### Computed values: bulk modulus, lattice parameter a and shear modulus of crystals of space group Pmn2_1

The table covers 7 crystals of space group Pmn2_1. Its columns give the bulk modulus, lattice parameter a and shear modulus, computed with PET-OMat-S+D3(BJ) in UPET 0.3.1.

\begin{tabular}{lrrr}
\hline
crystal & bulk modulus (GPa) & a (Å) & shear modulus (GPa) \\
\hline
WMoSe3S & 56.1 & 3.242 & 36.14 \\
WMoTe2Se2 & 53.1 & 3.341 & 29.98 \\
Al2AsP & 80.8 & 3.932 & 42.49 \\
Ga2AsP & 73.6 & 3.933 & 44.35 \\
In2AsP & 58.5 & 4.244 & 28.18 \\
In2SbP & 49.8 & 4.389 & 25.51 \\
CsRbPb2I6 & 14.4 & 4.764 & 6.82 \\
\hline
\end{tabular}

Al2AsP has the highest bulk modulus in the table, at 80.8 GPa. CsRbPb2I6 has the lowest bulk modulus, at 14.4 GPa. Compare the shear modulus with the bulk modulus. In most cases the crystal whose shear modulus is higher also has the higher bulk modulus.

WMoSe3S and In2AsP break the pattern. With 36.14 GPa against 28.18 GPa, WMoSe3S has the higher shear modulus. Its bulk modulus of 56.1 GPa is lower than the 58.5 GPa of In2AsP. For the 3 crystals that contain arsenic, the bulk modulus averages 71.0 GPa. For all the others it averages 43.4 GPa. Going down a group gives a clean trend here: Al2AsP 80.8 GPa, Ga2AsP 73.6 GPa, In2AsP 58.5 GPa. The bulk modulus decreases each time.